On the elastic constant C11, shear modulus and mean nearest-neighbour distance of crystals that contain niobium

Calculations with SevenNet-l3i5 in SevenNet yield the elastic constant C11, shear modulus and mean nearest-neighbour distance of 10 crystals that contain niobium, which the table collects.

<table>
<tr><th>crystal</th><th>structure</th><th>C11 (GPa)</th><th>shear modulus (GPa)</th><th>mean nearest-neighbour distance (Å)</th></tr>
<tr><td>Ta3Nb3AlPt</td><td>R3</td><td>251.38</td><td>46.9</td><td>2.669</td></tr>
<tr><td>Hf2TaNb2C5</td><td>R3m</td><td>482.27</td><td>164.9</td><td>2.264</td></tr>
<tr><td>Hf2Ta3NbN6</td><td>P-6m2</td><td>478.25</td><td>139.3</td><td>2.223</td></tr>
<tr><td>Nb4TlO5F</td><td>P4/mmm</td><td>351.87</td><td>60.3</td><td>2.208</td></tr>
<tr><td>NbMoCN</td><td>P4/mmm</td><td>412.78</td><td>76.7</td><td>2.182</td></tr>
<tr><td>Ti2Nb3VN6</td><td>P3m1</td><td>355.64</td><td>80.2</td><td>2.140</td></tr>
<tr><td>Ti2NbN3</td><td>P-3m1</td><td>423.37</td><td>116.0</td><td>2.140</td></tr>
<tr><td>Ti2NbCN2</td><td>I4mm</td><td>469.85</td><td>149.4</td><td>2.135</td></tr>
<tr><td>Ca2TiNbO6</td><td>P4/mmm</td><td>265.78</td><td>72.8</td><td>2.115</td></tr>
<tr><td>NbAlO4</td><td>I-4m2</td><td>304.65</td><td>57.7</td><td>1.951</td></tr>
</table>

The elastic constant C11 does not follow the mean nearest-neighbour distance in any recognisable way within this table. A nearly equal mean nearest-neighbour distance, 2.140 Å for Ti2NbN3 and 2.115 Å for Ca2TiNbO6, does not mean a similar elastic constant C11. The values are 423.37 GPa and 265.78 GPa.